### Computed mean nearest-neighbour distance and surface energy of films with (001) faces

I ran MEAM calculations in LAMMPS 22 Jul 2025 for 11 films with (001) faces, and the table gives their mean nearest-neighbour distance and surface energy.

```
crystal,crystal structure,film,mean nearest-neighbour distance (Å),surface energy (J/m²)
CoCu2(001),I4/mmm,16.8 Å,2.5151,1.39
Rh(001),fcc,9.6 Å,2.6870,2.91
TiN(001),rock salt,12.6 Å,2.0891,1.77
Co(001),fcc,19.4 Å,2.4676,2.28
Ir(001),fcc,7.7 Å,2.7153,2.91
Ti2Pd3(001),Cmcm,9.1 Å,2.6569,2.05
Fe(001),bcc,4.2 Å,2.4843,2.53
W(001),bcc,7.9 Å,2.7165,3.87
AlPt(001),P2_13,7.4 Å,2.4649,1.26
Co3Pd2(001),C2/m,12.3 Å,2.5423,2.19
Cu(001),fcc,7.1 Å,2.5117,1.36
```

Of the crystals in the table, W(001) has the highest surface energy, at 3.87 J/m², and AlPt(001) has the lowest surface energy, at 1.26 J/m². Crystals with a larger mean nearest-neighbour distance mostly have a higher surface energy as well. CoCu2(001) does not follow this: its mean nearest-neighbour distance is larger than that of Co(001) (2.5151 Å against 2.4676 Å), yet its surface energy is lower (1.39 J/m² against 2.28 J/m²). The same kind of exception appears when I compare Ti2Pd3(001) with Fe(001). The mean nearest-neighbour distance of Ti2Pd3(001) is 2.6569 Å and that of Fe(001) is 2.4843 Å, so Ti2Pd3(001) has the larger mean nearest-neighbour distance. Even so, the surface energy of Ti2Pd3(001) (2.05 J/m²) is lower than that of Fe(001) (2.53 J/m²). Fe(001) and AlPt(001) have nearly the same mean nearest-neighbour distance (2.4843 Å and 2.4649 Å) but clearly different values of the surface energy (2.53 J/m² and 1.26 J/m²).